### Table of density and volume per atom for crystals of three elements

Here is what I got for 9 crystals of three elements. The table lists their density and volume per atom, all calculated with MACE-MPA-0 in MACE 0.3.16.

| crystal | density (g/cm³) | volume per atom (Å³) |
|---|---|---|
| HfTaO4 (P4/mmm) | 11.0 | 10.651 |
| GaCu6Pt (P4/mmm) | 10.5 | 12.808 |
| ZrHfO4 (Pmmn) | 8.0 | 11.526 |
| In2Ni3S2 (R-3m) | 6.7 | 16.596 |
| Al2GaNi2 (P3m1) | 5.8 | 13.903 |
| MnAl4Ni3 (P4/mmm) | 5.7 | 12.255 |
| CoNi3Si8 (R-3m) | 4.8 | 13.308 |
| HfNb3S8 (Cmmm) | 4.7 | 21.018 |
| RbS3Br (R3m) | 2.5 | 35.096 |

RbS3Br has the largest volume per atom in the table at 35.096 Å³, and HfTaO4 has the smallest volume per atom at 10.651 Å³. I see a tendency for a higher density to come with a smaller volume per atom, with a few entries that don't follow it. I'd point to In2Ni3S2 and MnAl4Ni3 as one exception. The density is 6.7 g/cm³ for In2Ni3S2 and 5.7 g/cm³ for MnAl4Ni3, while the volume per atom is 16.596 Å³ for In2Ni3S2 and 12.255 Å³ for MnAl4Ni3, so the volume per atom of In2Ni3S2 is larger despite its higher density. In2Ni3S2 takes up more room per atom than MnAl4Ni3, yet it is denser. The reason is that its atoms average 67.12 u, while those of MnAl4Ni3 average 42.37 u. I get a mean volume per atom of 24.237 Å³ for the 3 crystals that contain sulfur and 12.409 Å³ for all others.